**Results for single layers: energy above the bulk, mean nearest-neighbour distance and density of states near the Fermi level**

Computed values of the energy above the bulk, mean nearest-neighbour distance and density of states near the Fermi level are given for 16 single layers. We used PBE+D3(BJ) within GPAW 26.7.0.

```
crystal	energy above the bulk (J/m²)	mean nearest-neighbour distance (Å)	DOS within 0.2 eV of the Fermi level (states/eV per atom)
ZrTiP2Cl2	0.323	2.50	0.1
Ta2PdSe3S3	0.527	2.46	0.1
Ta2PdSe6	0.539	2.53	0.2
TiSnSeS3	0.390	2.49	0.2
GaAuS2	0.458	2.37	0.2
HfPtTe2S2	0.527	2.53	0.3
ZrHf2TaSe8	0.483	2.64	0.3
SiSnTe2S2	0.383	2.50	0.3
SrZrTe6	0.540	3.07	0.4
HfTaSe2S2	0.510	2.53	0.4
TaSnS4	0.406	2.49	0.4
HfTaTe2Se2	0.558	2.68	0.5
TiBrO	0.334	2.18	0.5
VTe2	0.633	2.68	0.6
CuBrCl	0.282	2.33	0.9
TaAsBr	0.628	2.61	1.0
```

The energy above the bulk reaches its maximum of 0.633 J/m² for VTe2. Its minimum, 0.282 J/m², belongs to CuBrCl. Crystals with a higher energy above the bulk tend to have a larger mean nearest-neighbour distance. The trend is not strict. GaAuS2 and ZrTiP2Cl2 run against this trend. GaAuS2 has the higher energy above the bulk (0.458 J/m² against 0.323 J/m²). Yet its mean nearest-neighbour distance is smaller (2.37 Å against 2.50 Å). The comparison of Ta2PdSe3S3 with SiSnTe2S2 gives another counterexample. For Ta2PdSe3S3, the energy above the bulk is 0.527 J/m², and for SiSnTe2S2, it is 0.383 J/m². Despite the higher energy above the bulk, Ta2PdSe3S3 has a mean nearest-neighbour distance of 2.46 Å, which is smaller than the 2.50 Å of SiSnTe2S2. A similar energy above the bulk does not imply a similar mean nearest-neighbour distance here. Ta2PdSe6 and SrZrTe6 have energies above the bulk of 0.539 J/m² and 0.540 J/m² but mean nearest-neighbour distances of 2.53 Å and 3.07 Å.